## The band gap, mean nearest-neighbour distance and layer spacing of sheets that contain bismuth

The table lists the calculated band gap, mean nearest-neighbour distance and layer spacing of 16 sheets that contain bismuth, obtained at the PBE+D3(BJ) level with VASP.

| crystal | form | band gap (eV) | mean nearest-neighbour distance (Å) | layer spacing (Å) |
|---|---|---|---|---|
| BiAsN2F2 | 2 layers | 2.281 | 1.832 | 6.152 |
| Bi2Te3 | turned 180°, Te over a deeper Te | 0.640 | 3.096 | 10.357 |
| BiSbTeSe2 | turned 180°, Se over Te | 0.640 | 2.901 | 9.821 |
| BiAsTeSe2 | 2 layers | 0.532 | 2.803 | 9.482 |
| ZnBi2Se4 | 2 layers | 0.530 | 2.777 | 12.554 |
| MnBi2Te4 | 2 layers | 0.462 | 2.971 | 13.492 |
| Bi2Sb2Se3S3 | 2 layers | 0.392 | 2.794 | 9.312 |
| Bi2Sb4Te7Se2 | 2 layers | 0.383 | 3.004 | 9.969 |
| Bi4Te3S3 | 2 layers | 0.374 | 2.857 | 10.164 |
| ScBiSb2Te6 | 2 layers | 0.372 | 2.956 | 10.121 |
| InBiTe2Se | parallel, Te over Se | 0.369 | 2.961 | 9.764 |
| ScBiTeSe2 | parallel, Te over Sc | 0.245 | 2.830 | 9.783 |
| NaBiAsBr | 3 layers | 0.000 | 2.780 | 7.596 |
| NbBiC2 | 4 layers | 0.000 | 2.121 | 7.131 |
| AuBiAsBr | 2 layers | 0.000 | 2.804 | 6.719 |
| Bi3N4 | parallel, N over Bi | 0.000 | 2.323 | 9.717 |

Broadly, the crystals with the larger layer spacings were also those with the larger mean nearest-neighbour distances. Not every pair followed this tendency. ZnBi2Se4 had the larger layer spacing (12.554 Å against 9.764 Å for InBiTe2Se), yet its mean nearest-neighbour distance was smaller: 2.777 Å against 2.961 Å. The largest mean nearest-neighbour distance belonged to Bi2Te3 (3.096 Å), the smallest to BiAsN2F2 (1.832 Å). Similar layer spacings did not mean similar mean nearest-neighbour distances: InBiTe2Se and Bi3N4 had 9.764 Å and 9.717 Å, but 2.961 Å and 2.323 Å.